Calculated formation energy, density and minimum direct gap for crystals that contain chlorine

Listed here are 14 crystals that contain chlorine with their formation energy, density and minimum direct gap. These are calculated values, obtained with r2SCAN+D4 in VASP, not measurements.

| crystal | structure | formation energy (eV/atom) | density (g/cm³) | minimum direct gap (eV) |
|---|---|---|---|---|
| LiCl | zinc blende | −2.11 | 1.75 | 6.76 |
| LiCl | I4/mmm | −2.05 | 1.76 | 6.65 |
| LiCl | CsCl type | −1.81 | 2.05 | 5.82 |
| TeCl2 | rutile | −0.37 | 2.78 | 1.11 |
| NaInCl4 | P3m1 | −1.30 | 3.18 | 0.83 |
| Mg3Bi2S2Cl8 | C2/m | −1.41 | 3.81 | 2.36 |
| CdCl2 | R-3m | −1.39 | 4.08 | 4.32 |
| Zn3Bi2S2Cl8 | C2/m | −1.09 | 4.49 | 3.19 |
| Zn2NCl | P3m1 | −0.46 | 4.58 | 0.32 |
| Cd3Bi2S2Cl8 | C2/m | −1.09 | 4.68 | 3.12 |
| Cu2ICl | P4mm | −0.42 | 5.36 | 1.43 |
| Hg3Bi2S2Cl8 | C2/m | −0.92 | 5.66 | 3.46 |
| BiSCl | Pnma | −0.84 | 5.88 | 2.28 |
| Ag2ICl | P4mm | −0.51 | 6.07 | 1.93 |

The minimum direct gap and the formation energy tend to run in opposite directions here. Where the minimum direct gap is larger, the formation energy is mostly lower. One exception is BiSCl. Its minimum direct gap is larger than that of NaInCl4 (2.28 eV against 0.83 eV), yet its formation energy is higher (−0.84 eV/atom against −1.30 eV/atom). Comparing Hg3Bi2S2Cl8 with Mg3Bi2S2Cl8 gives one more exception: Hg3Bi2S2Cl8 has a larger minimum direct gap, 3.46 eV against 2.36 eV, yet a higher formation energy, −0.92 eV/atom against −1.41 eV/atom. The formation energy ranges from −2.11 eV/atom for LiCl (zinc blende) to −0.37 eV/atom for TeCl2. Of the crystals listed, 3 contain lithium. Their mean formation energy is −1.99 eV/atom, while that of the others is −0.89 eV/atom.